Crystals that contain selenium: calculated minimum direct gaps

In the table, calculated values of the minimum direct gaps are given for 17 crystals that contain selenium. The calculations were performed with GPAW 26.7.0 at the PW91 level. The geometries used were obtained from a preceding relaxation with PBEsol. The mean atomic mass is not a result of the calculations but follows directly from the chemical formula.

```
crystal               minimum direct gap (eV)  mean atomic mass (u)
HgPb2Te2Se (P3m1)                        0.67                 158.2
Zn3PbTe2Se2 (Cm)                         1.28                 102.1
ZnCd3HgSe5 (Cm)                          0.29                  99.8
Mg2HgTe2Se (P3m1)                        0.64                  97.2
Sc2GeTe3Se (Imm2)                        0.29                  89.2
Sn2Se3S (C2)                             1.20                  84.4
Zn3CdTeSe3 (Cm)                          0.38                  84.1
Sc4Te3Se3 (C2)                           0.75                  80.0
SiGeSnSe6 (P2)                           0.35                  77.0
Li2Ga2Te3Se (Fmm2)                       0.33                  76.9
BeCd3Se2S2 (P3m1)                        0.92                  71.0
YAlSe3 (R-3c)                            0.73                  70.6
MgZnSe2 (P3m1)                           1.65                  61.9
Mg3TeSe2 (P3m1)                          1.57                  59.7
MgSe (wurtzite)                          2.54                  51.6
Mg2SeS (P3m1)                            2.75                  39.9
Li2Se (antifluorite)                     3.50                  31.0
```

Averaged over the 5 crystals that contain magnesium, the minimum direct gap is 1.83 eV. For the remaining crystals, the average is 0.89 eV. Where the minimum direct gap is larger, the mean atomic mass is mostly lower. A departure from this tendency is seen for Zn3PbTe2Se2 and Li2Ga2Te3Se. Although the minimum direct gap of Zn3PbTe2Se2 (1.28 eV) is larger than that of Li2Ga2Te3Se (0.33 eV), its mean atomic mass is higher, at 102.1 u against 76.9 u. For HgPb2Te2Se relative to Sc2GeTe3Se, too, the tendency is not observed. With 0.67 eV against 0.29 eV, the minimum direct gap of HgPb2Te2Se is larger, whereas its mean atomic mass of 158.2 u is higher than the value of 89.2 u found for Sc2GeTe3Se.

It should be kept in mind that the synthesis of all these crystals is not demonstrated by such calculations, and some are known only on paper.